# Screening crystals of three elements by minimum direct gap and mean nearest-neighbour distance

The table below lists the minimum direct gap and mean nearest-neighbour distance of 18 crystals of three elements, calculated with LDA in GPAW 26.7.0.

| crystal | structure | minimum direct gap (eV) | mean nearest-neighbour distance (Å) |
|---|---|---|---|
| BeMoO4 | F-43m | 4.470 | 1.63 |
| ScGaO3 | R3c | 4.055 | 1.97 |
| HfTiO4 | I4_1/a | 3.386 | 1.88 |
| Hf3TiO8 | Immm | 2.651 | 1.99 |
| GaAlN2 | P4/mmm | 2.180 | 2.06 |
| SrTiO3 | I4/mcm | 2.033 | 2.07 |
| HfGeO3 | cubic perovskite | 1.858 | 2.18 |
| Sr2IN | R-3m | 1.786 | 2.80 |
| ZnPbO2 | P4mm | 1.602 | 2.06 |
| Ca2FeH6 | Fm-3m | 1.334 | 1.77 |
| Zn3HgS4 | P-4m2 | 1.123 | 2.32 |
| Zn2HgS3 | Imm2 | 0.943 | 2.32 |
| In2CdTe4 | I-4 | 0.752 | 2.77 |
| MgCdSe2 | R-3m | 0.674 | 2.73 |
| HfSeS | P2_1/m | 0.521 | 2.55 |
| BaLiAs | P-6m2 | 0.439 | 2.84 |
| AlIn2As3 | I-4m2 | 0.317 | 2.53 |
| AlIn2As3 | P3m1 | 0.219 | 2.52 |

The largest minimum direct gap in the table, 4.470 eV, is found for BeMoO4. At the other end, AlIn2As3 (P3m1) has the smallest minimum direct gap, 0.219 eV. On the whole, the larger the mean nearest-neighbour distance, the smaller the minimum direct gap.

Sr2IN goes against the trend when set beside AlIn2As3 (P3m1). Its mean nearest-neighbour distance is larger, 2.80 Å against 2.52 Å, while its minimum direct gap is larger, 1.786 eV against 0.219 eV. The tendency fails for GaAlN2 and Ca2FeH6 as well. Although GaAlN2 is the one with the larger mean nearest-neighbour distance, at 2.06 Å versus 1.77 Å, its minimum direct gap of 2.180 eV is larger than the 1.334 eV of Ca2FeH6.